Outward shift of the neighbours and gap between filled and empty levels for a set of point defects in crystals that contain zinc

This table gives calculated outward shift of the neighbours and gap between filled and empty levels for 13 point defects in crystals that contain zinc. The method is PBEsol, and the calculations were done in VASP.

```
crystal      crystal structure                                                                  defect  mean outward shift of neighbours (Å)  gap between filled and empty levels (eV)
MgZn2CdS4                 Amm2                     S vacancy (next to 2 Mg and 2 Zn), cell of 31 atoms                                -0.265                                       1.8
ZnCd3Se4                 P-43m                                     Zn-on-Cd antisite, cell of 32 atoms                                -0.156                                       0.6
ZrZnO3                     R3c                                     Zr-on-Zn antisite, cell of 40 atoms                                -0.011                                       0.1
Mg3Zn2O5                  R-3m                                     Mg-on-Zn antisite, cell of 40 atoms                                -0.021                                       2.5
Mg2Zn3S5                   R3m                               S vacancy (site 2 of 5), cell of 29 atoms                                -0.251                                       1.8
MgZnTe2                   P3m1                                     Te-on-Zn antisite, cell of 36 atoms                                 0.316                                       0.8
MgZnHg3Te5                Imm2                       Zn-on-Hg antisite (site 3 of 3), cell of 30 atoms                                -0.160                                       0.2
ZnCd3SeS3                  R3m                                      Se-on-S antisite, cell of 32 atoms                                 0.088                                       1.0
Mg4ZnO5                   C2/m                              O vacancy (next to 6 Mg), cell of 29 atoms                                 0.017                                       2.1
MgZnO2                    R-3m  Mg vacancy, +2.4% biaxial strain in the (0001) plane, cell of 27 atoms                                 0.193                                       0.0
ZnCdSeS                 Pmc2_1                                      S-on-Se antisite, cell of 32 atoms                                -0.090                                       1.0
ZnTe               zinc blende                                            Zn vacancy, cell of 31 atoms                                -0.209                                       0.0
Zn3Cd2Te4Se                R3m                              Te vacancy (site 4 of 4), cell of 29 atoms                                -0.062                                       0.8
```

Knowing the outward shift of the neighbours of a crystal here says little about its gap between filled and empty levels. Among these crystals, the Te-on-Zn antisite in MgZnTe2 has the largest outward shift of the neighbours (0.316 Å) and the S vacancy in MgZn2CdS4 the smallest outward shift of the neighbours (-0.265 Å).